## Density of states near the Fermi level and substitution energy of point defects in crystals that contain titanium

This table covers 8 point defects in crystals that contain titanium. For each, the density of states near the Fermi level and substitution energy were computed with r2SCAN. GPAW 26.7.0 was used.

| crystal | crystal structure | defect | DOS within 0.4 eV of the Fermi level (states/eV per atom) | substitution energy (eV) |
|---|---|---|---|---|
| Ti5Si3 | P6_3/mcm | W-doped, cell of 32 atoms | 0.647 | 0.601 |
| TiVSi2 | Cmmm | Hf-doped, cell of 32 atoms | 0.633 | 0.030 |
| TiMoN2 | P6_3/mmc | W-doped, cell of 32 atoms | 0.409 | 0.062 |
| TiNbC2 | R-3m | Mo-doped, cell of 28 atoms | 0.321 | 2.133 |
| Hf3TiAl2C2 | P3m1 | Nb-doped, cell of 32 atoms | 0.307 | 0.099 |
| TiTaAl6 | Cmmm | Nb-doped, cell of 32 atoms | 0.294 | -0.384 |
| TiTaC2 | R-3m | Cl-doped, cell of 28 atoms | 0.275 | 1.920 |
| Hf2TiC3 | P-3m1 | Zr-doped, cell of 24 atoms | 0.127 | -0.108 |

Of all entries, the density of states near the Fermi level of W-doped Ti5Si3 is highest (0.647 states/eV per atom). That of Zr-doped Hf2TiC3 is lowest (0.127 states/eV per atom). No clear tendency links the substitution energy to the density of states near the Fermi level in these data. If only the 4 crystals that contain carbon are taken, the mean density of states near the Fermi level is 0.258 states/eV per atom. For the others, the mean is 0.496 states/eV per atom. The defects are neutral. Their energies are given for atoms exchanged with the pure elements.